Here I report calculated surface energy and mean nearest-neighbour distance for 19 films with (100) faces that contain tin. All values come from PET-OMat-S calculations carried out in UPET.

```
crystal	crystal structure	film	surface energy (J/m²)	mean nearest-neighbour distance (Å)
InSnBi(100)	I4mm	3.6 Å	0.3	3.1221
AuPdSn8(100)	C222	13.2 Å	0.5	2.7823
Si2Ge2SnC(100)	Imm2	7.5 Å	1.0	2.0993
Mg2Cu2SnSb(100)	Pmn2_1	8.7 Å	0.8	2.6303
Cu3Sn(100)	Pmmn	8.5 Å	1.0	2.6260
PdPtSn8(100)	C222	6.4 Å	0.4	2.7734
Cu2AgSn(100)	Ama2	8.9 Å	0.8	2.6490
Ge3SnPb2(100)	I-4m2	4.5 Å	0.5	2.7433
AgAuPdSn(100)	Pmn2_1	7.0 Å	0.6	2.8579
Sn4PbSe5(100)	I4/mmm	4.2 Å	0.1	2.7991
NiAg2Sn(100)	Pmn2_1	9.1 Å	0.7	2.7353
Si2Sn(100)	I4/mmm	5.0 Å	0.3	2.6450
CuAgSn(100)	I4/mmm	8.2 Å	0.7	2.6592
SnPb(100)	Pmma	11.9 Å	0.4	2.9320
WSnO4(100)	Cmmm	13.6 Å	1.7	1.9963
VSnO4(100)	Cmmm	13.0 Å	1.0	1.9338
SnO2(100)	rutile	4.8 Å	1.1	2.0352
SnSiO4(100)	P-42_1m	6.7 Å	0.8	1.7503
NiPdSn2(100)	Pmn2_1	7.7 Å	1.0	2.5846
```

Crystals with a larger mean nearest-neighbour distance tend to have a lower surface energy. An exception: AgAuPdSn(100) has a larger mean nearest-neighbour distance than Si2Sn(100) (2.8579 Å against 2.6450 Å), yet its surface energy of 0.6 J/m² is higher than the 0.3 J/m² of Si2Sn(100). A nearly identical mean nearest-neighbour distance (2.6260 Å for Cu3Sn(100), 2.6450 Å for Si2Sn(100)) does not imply a similar surface energy: the values are 1.0 J/m² and 0.3 J/m². The mean nearest-neighbour distance ranges from 1.7503 Å for SnSiO4(100) to 3.1221 Å for InSnBi(100).